# Drude plasma energy, maximum atomic spin moment and product of resistivity and mean free path of crystals that contain cobalt

This entry collects Drude plasma energy, maximum atomic spin moment and product of resistivity and mean free path for 7 crystals that contain cobalt. None of the values is measured: I calculated all of them in VASP 6.6.1 with PBE.

```
crystal,structure,Drude plasma energy (eV),max. spin moment of an atom (μB),resistivity × mean free path (×10⁻¹⁶ Ω m²)
SrCo2P2,I4/mmm,4.10,0.40,12.80
AlCoNi2,R3m,4.74,1.32,8.88
Co3Tc,Imm2,5.05,1.01,6.51
CoCu2Pt,P2/m,5.53,1.71,8.47
CoNiRu2,P3m1,5.72,1.54,6.19
FeCoPt2,Pmmm,6.08,3.00,7.63
Co3Cu,I4/mmm,6.31,1.73,6.37
```

I see a general tendency for the maximum atomic spin moment to be larger in crystals whose Drude plasma energy is higher. Co3Tc has a higher Drude plasma energy than AlCoNi2 (5.05 eV against 4.74 eV), yet its maximum atomic spin moment is smaller: 1.01 μB against 1.32 μB. Of the crystals listed, FeCoPt2 has the largest maximum atomic spin moment, 3.00 μB, and SrCo2P2 the smallest, 0.40 μB.